## Minimum direct gaps for crystals that contain indium

The following 10 crystals that contain indium are listed with their minimum direct gaps, as calculated in VASP 6.6.1 with HSE06. All crystal structures come from a prior relaxation with PBE. The mean atomic mass is not a calculated result. It follows from the formula.

```
crystal            minimum direct gap (eV)  mean atomic mass (u)
YAl2InN4 (P3m1)                       2.47                 39.21
Y3InN4 (R-3m)                         2.52                 54.70
Lu2GaInO6 (P-6m2)                     3.94                 63.05
Al3InAs4 (P-43m)                      1.95                 61.93
Al3InSb4 (Pmm2)                       1.46                 85.35
Y2ScInN4 (Cm)                         2.35                 49.20
Al4InP5 (R3m)                         2.76                 37.76
ScAl2InN4 (P3m1)                      2.72                 33.72
Al4InBN6 (P3m1)                       2.41                 26.47
ScInO3 (Cm)                           3.87                 41.55
```

No clear connection between minimum direct gap and mean atomic mass is apparent here. The 6 crystals that contain aluminium have a mean minimum direct gap of 2.29 eV, the others one of 3.17 eV.